This screening covered 12 crystals of space group P6_3/mmc that contain silver. Their volume per atom, density and formation energy were computed with PBE in GPAW and are collected in the table. Unlike the other columns, the mean atomic mass comes from the formula alone, not from the calculations.

```
crystal  volume per atom (Å³)  density (g/cm³)  formation energy (eV/atom)  mean atomic mass (u)
BaAgBi                  34.27             7.34                     -0.6784                 151.4
SrAgBi                  30.97             7.23                     -0.6221                 134.8
InAg2                   19.66             9.31                     -0.0105                 110.2
CdAg2                   20.00             9.08                      0.0344                 109.4
InNiAg                  16.95             9.19                      0.1438                  93.8
NaAgSn                  22.95             6.02                     -0.1289                  83.2
LiAg3                   17.12             8.01                     -0.1475                  82.6
LiAgSn                  20.22             6.39                     -0.2392                  77.8
BeAgAs                  17.03             6.23                      0.0960                  63.9
Ag2B3                   11.84             6.96                      0.8030                  49.6
Al3Ag                   18.53             4.23                      0.1679                  47.2
Ag2CO3                  14.30             5.34                     -0.6519                  46.0
```

On the whole, the larger the volume per atom, the higher the mean atomic mass. NaAgSn goes against the trend when set beside InAg2. Its volume per atom is larger, 22.95 Å³ against 19.66 Å³, while its mean atomic mass is lower, 83.2 u against 110.2 u. The largest volume per atom in the table, 34.27 Å³, is found for BaAgBi. At the other end, Ag2B3 has the smallest volume per atom, 11.84 Å³.